Using the unnamed code at the r2SCAN+rVV10 level, we obtained the distance to the site's neighbours and change in volume per atom of 16 iridium-doped crystals, as listed below.

```
crystal    crystal structure                      defect  mean distance to neighbours (Å)  change in volume (%)
CoSi2               fluorite  Ir-doped, cell of 24 atoms                             2.42                   2.6
TiCo2            cubic Laves  Ir-doped, cell of 24 atoms                             2.41                   2.1
La2MgCoO6                R-3  Ir-doped, cell of 40 atoms                             1.94                   1.9
AlFeCo2              Heusler  Ir-doped, cell of 32 atoms                             2.51                   1.6
Zr3Ni3Sb4              I-43d  Ir-doped, cell of 40 atoms                             2.71                   1.2
Hf4Co7Ge6              Im-3m  Ir-doped, cell of 34 atoms                             2.53                   1.0
Hf3N4                  I-43d  Ir-doped, cell of 28 atoms                             2.31                   0.9
ZrO2                P4_2/nmc  Ir-doped, cell of 48 atoms                             2.00                   0.4
Rh                       fcc  Ir-doped, cell of 27 atoms                             2.67                   0.1
ZnTe             zinc blende  Ir-doped, cell of 32 atoms                             2.61                  -0.2
InSe                P6_3/mmc  Ir-doped, cell of 32 atoms                             2.44                  -1.4
PtSe2              CdI2 type  Ir-doped, cell of 54 atoms                             2.49                  -1.6
InP                 wurtzite  Ir-doped, cell of 36 atoms                             2.28                  -1.7
Cu2ZnSnS4                I-4  Ir-doped, cell of 32 atoms                             2.27                  -2.1
Ge2Sb2Te5              P-3m1  Ir-doped, cell of 36 atoms                             2.72                  -2.6
SnS2               CdI2 type  Ir-doped, cell of 27 atoms                             2.38                  -3.2
```

The change in volume per atom and the distance to the site's neighbours do not appear to be related in any systematic way here. Among the crystals listed, the largest distance to the site's neighbours is found for Ir-doped Ge2Sb2Te5, at 2.72 Å, while Ir-doped La2MgCoO6 has the smallest, at 1.94 Å.